Crystals of three elements and their calculated effective hole mass and minimum direct gap

The table below lists the effective hole mass and minimum direct gap of 17 crystals of three elements, calculated with LDA in GPAW. These calculations were performed on structures relaxed earlier with r2SCAN+D3(BJ).

```
crystal   structure  hole mass (mₑ)  minimum direct gap (eV)
Hf2SnS6        C2/m           0.898                    1.188
ZrSeS2           Pm           0.539                    0.775
Sn5Se7S3       P3m1           0.544                    0.850
Ga2SeS         C2/m           0.294                    0.989
C8NCl4          P-1           5.451                    1.117
SrPbF4       P4/nmm           2.652                    4.069
Bi2SeO5        Aem2           2.067                    2.927
Mo2Se3S        P3m1           0.935                    1.114
Sn3Se4S2       P3m1           0.608                    0.863
GaInS2       P6_3mc           0.292                    0.829
ZrSeS          C2/m           0.374                    0.607
Ga4TeSe3       P2/m           0.185                    0.523
SnSeS        P6_3mc           0.652                    0.902
BiTeBr         Pnma           1.798                    1.128
HfSeS          P2/m           0.250                    0.637
SrCaBr4      P4/nmm           1.330                    3.268
Ga2InSe3         Cm           0.147                    0.421
```

The largest effective hole mass in the table is that of C8NCl4, at 5.451 mₑ, whereas Ga2InSe3, at 0.147 mₑ, has the smallest. There is a tendency for the effective hole mass to increase along with the minimum direct gap: crystals with a larger minimum direct gap mostly have a larger effective hole mass. One departure from the trend involves SrCaBr4 and C8NCl4: SrCaBr4 has the larger minimum direct gap of the two (3.268 eV versus 1.117 eV) but the smaller effective hole mass (1.330 mₑ versus 5.451 mₑ). Despite a similar minimum direct gap, 1.117 eV for C8NCl4 and 1.128 eV for BiTeBr, the two crystals differ considerably in effective hole mass: 5.451 mₑ and 1.798 mₑ.